This table holds the ionisation energy, electron affinity and minimum direct gap that I calculated for 12 films with (11-20) faces. The calculations were done with PBEsol in Quantum ESPRESSO. I took the crystal structures from a previous relaxation with PBE.

\begin{tabular}{lrrrrr}
\hline
crystal & crystal structure & film & ionisation energy (eV) & electron affinity (eV) & minimum direct gap (eV) \\
\hline
BaSrF4(11-20) & R-3m & 8.6 Å & 6.49 & 0.9 & 5.546 \\
Na2BrCl(11-20) & R-3m & 10.4 Å & 6.04 & 2.2 & 3.801 \\
Y2O3(11-20) & P-3m1 & 5.5 Å & 3.89 & 1.7 & 2.313 \\
BaPbSeS(11-20) & R3m & 9.0 Å & 4.17 & 2.2 & 2.068 \\
GaInAsP(11-20) & P3m1 & 4.1 Å & 5.58 & 3.7 & 1.879 \\
AlAs(11-20) & wurtzite & 8.1 Å & 5.54 & 3.9 & 1.683 \\
CuAgCl2(11-20) & P3m1 & 7.9 Å & 5.52 & 4.2 & 1.322 \\
Al2AsP(11-20) & R3m & 13.9 Å & 5.47 & 4.6 & 1.221 \\
CdHgS2(11-20) & R3m & 6.3 Å & 5.78 & 4.6 & 1.208 \\
TiSiC2(11-20) & R3m & 9.6 Å & 4.28 & 3.5 & 0.932 \\
B2SbP(11-20) & P3m1 & 6.9 Å & 4.85 & 4.4 & 0.832 \\
GeTe(11-20) & R3m & 4.2 Å & 4.67 & 4.1 & 0.757 \\
\hline
\end{tabular}

The largest minimum direct gap in the table belongs to BaSrF4(11-20) (5.546 eV), the smallest to GeTe(11-20) (0.757 eV). As a rule, the electron affinity is smaller where the minimum direct gap is larger, though not in every case. This does not hold for Al2AsP(11-20) and GeTe(11-20). Although Al2AsP(11-20) has the larger minimum direct gap (1.221 eV against 0.757 eV), its electron affinity of 4.6 eV is larger than that of GeTe(11-20), 4.1 eV.